Listed below are 7 point defects in crystals that contain bromine with their maximum gap near the Fermi level, maximum atomic spin moment, change in volume per atom and distance to the site's neighbours. All values were calculated with PBEsol, using GPAW.

```
crystal   crystal structure                                                              defect  max. gap near the Fermi level (eV)  max. spin moment of an atom (μB)  change in volume (%)  mean distance to neighbours (Å)
LiCrPBr                P3m1                                          Te-doped, cell of 36 atoms                                0.27                              2.75                 0.734                           2.7449
K2PdBr4              P4/mmm                                                              25% Cu                                1.43                              0.41                −0.122                           2.4139
CsRbIBr              P4/mmm                                                              25% Te                                2.93                              0.34                −0.245                           3.6538
RbBr              rock salt                                                               25% S                                3.28                              0.45                −2.386                           3.3939
Rb2IBr               P4/mmm                                          Se-doped, cell of 32 atoms                                3.29                              0.34                −1.147                           3.4596
Cs2IBr               I4/mmm  S-doped, −0.8% biaxial strain in the (001) plane, cell of 32 atoms                                3.36                              0.41                 0.155                           3.7735
Ca2Br3Cl                 Pm                                          Ag-doped, cell of 24 atoms                                3.60                              0.30                −2.084                           2.7169
```

Crystals with a larger maximum gap near the Fermi level mostly have a smaller maximum atomic spin moment. S-doped Cs2IBr goes against this. Its maximum gap near the Fermi level is larger than that of CsRbIBr with 25% Te (3.36 eV against 2.93 eV), yet its maximum atomic spin moment is larger (0.41 μB against 0.34 μB). Ag-doped Ca2Br3Cl has the largest maximum gap near the Fermi level in the table, at 3.60 eV, and Te-doped LiCrPBr the smallest, at 0.27 eV.